# Crystals that contain selenium: minimum direct gap and density

For 14 crystals that contain selenium I ran PBE+D3 calculations in VASP 6.6.1. The table gives the resulting minimum direct gap and density.

| crystal | structure | minimum direct gap (eV) | density (g/cm³) |
|---|---|---|---|
| Al2SeS | P-6m2 | 2.35 | 2.913 |
| MgSe | zinc blende | 2.71 | 3.312 |
| SiSe2 | Ibam | 1.93 | 3.596 |
| K2SeBr6 | Fm-3m | 1.92 | 3.632 |
| Na2Se3 | Cmc2_1 | 0.73 | 3.910 |
| BeSe | zinc blende | 4.37 | 4.298 |
| Mg3Cd3Se5S | P3m1 | 1.21 | 4.343 |
| Ga2SeS | P-6m2 | 1.00 | 4.419 |
| Ga4Te2SeS | P3m1 | 0.28 | 4.926 |
| In2SeS | P-6m2 | 0.45 | 4.971 |
| Be3Cd3Se5S | P3m1 | 0.96 | 4.986 |
| Ga4Te3Se | P3m1 | 0.32 | 5.196 |
| CdSe | zinc blende | 0.57 | 5.555 |
| MgHgTeSe | Pmm2 | 0.48 | 5.834 |

Of all entries, MgHgTeSe has the highest density (5.834 g/cm³) and Al2SeS the lowest (2.913 g/cm³). Where the minimum direct gap is larger, the density is mostly lower. Compare CdSe and Ga4Te2SeS. The minimum direct gap of CdSe is larger (0.57 eV against 0.28 eV), but its density, 5.555 g/cm³, is higher than that of Ga4Te2SeS, 4.926 g/cm³. Along the group series Al2SeS 2.913 g/cm³, Ga2SeS 4.419 g/cm³, In2SeS 4.971 g/cm³, the density grows without a break.